**Table of electron affinity and surface energy for films with (11-20) faces**

This table collects calculated electron affinity and surface energy for 9 films with (11-20) faces, obtained with PBEsol in GPAW with local orbitals.

```
crystal          crystal structure    film  electron affinity (eV)  surface energy (J/m²)
ZnHgS2(11-20)                 P3m1   5.9 Å                    4.18                   0.38
GaInBiAs(11-20)                R3m   4.4 Å                    3.49                   0.41
GaCuS2(11-20)                 P3m1   3.7 Å                    3.25                   0.43
Ga2SbAs(11-20)                 R3m   4.2 Å                    3.63                   0.50
AlInSbAs(11-20)               P3m1  10.8 Å                    3.95                   0.55
GeS(11-20)                     R3m   5.6 Å                    4.03                   0.58
MgCdS2(11-20)                 P3m1   6.1 Å                    3.73                   0.60
Zn3SeS2(11-20)                P3m1   5.8 Å                    3.70                   0.60
ScAlO3(11-20)                  R3c   7.6 Å                    3.03                   1.72
```

The highest surface energy in the table belongs to ScAlO3(11-20), at 1.72 J/m², and the lowest to ZnHgS2(11-20), at 0.38 J/m². In this set, the electron affinity does not follow the surface energy in any clear way.